## Yttrium-doped crystals: change in volume per atom, maximum gap near the Fermi level, distance to the site's neighbours and substitution energy

This memo reports change in volume per atom, maximum gap near the Fermi level, distance to the site's neighbours and substitution energy for 11 yttrium-doped crystals. All values come from PBEsol calculations in the unnamed plane-wave code.

| crystal | crystal structure | defect | change in volume (%) | max. gap near the Fermi level (eV) | mean distance to neighbours (Å) | substitution energy (eV) |
|---|---|---|---|---|---|---|
| ThSnI6 | P-31c | Y-doped, cell of 32 atoms | -2.5 | 1.63 | 3.00 | 0.7 |
| BaTiO3 | Amm2 | Y-doped, cell of 40 atoms | -2.2 | 2.10 | 2.73 | -0.3 |
| SrSc2O4 | Cmcm | Y-doped, cell of 42 atoms | -1.4 | 2.63 | 2.35 | -0.6 |
| Sc2O3 | C2/m | Y-doped, cell of 45 atoms | 1.4 | 3.56 | 2.24 | 0.1 |
| LiZrAlPd | F-43m | Y-doped, cell of 32 atoms | 1.6 | 0.81 | 2.79 | 0.4 |
| Hf3N4 | I-43d | Y-doped, cell of 28 atoms | 1.7 | 1.09 | 2.39 | 1.6 |
| ScTaO4 | P2/c | Y-doped, cell of 24 atoms | 2.3 | 4.17 | 2.23 | -0.1 |
| CuScO2 | P6_3/mmc | Y-doped, cell of 32 atoms | 2.5 | 2.27 | 2.22 | 0.3 |
| MgZn2O3 | Cm | Y-doped, cell of 36 atoms | 3.0 | 1.32 | 2.14 | -0.8 |
| Mg2Zn3CdO6 | Cm | Y-doped, cell of 36 atoms | 3.0 | 1.03 | 2.13 | -1.2 |
| SrTiO3 | cubic perovskite | Y-doped, cell of 40 atoms | 4.6 | 1.88 | 2.11 | 3.5 |

At 3.00 Å, the distance to the site's neighbours of Y-doped ThSnI6 is the largest in the set. Y-doped SrTiO3 has the smallest, 2.11 Å. The distance to the site's neighbours and the change in volume per atom mostly move in opposite directions across the table. Compare Y-doped LiZrAlPd and Y-doped SrSc2O4. The distance to the site's neighbours of Y-doped LiZrAlPd is larger, 2.79 Å against 2.35 Å, yet its change in volume per atom of 1.6 % is larger than the -1.4 % of Y-doped SrSc2O4. Another exception involves Y-doped Hf3N4 and Y-doped Sc2O3. Y-doped Hf3N4 shows the larger distance to the site's neighbours, 2.39 Å versus 2.24 Å, but its change in volume per atom of 1.7 % is larger than the 1.4 % of Y-doped Sc2O3. The 8 crystals that contain oxygen have a mean distance to the site's neighbours of 2.27 Å, the others 2.73 Å.

Defect energies refer to neutral defects, with atoms exchanged with the pure elements.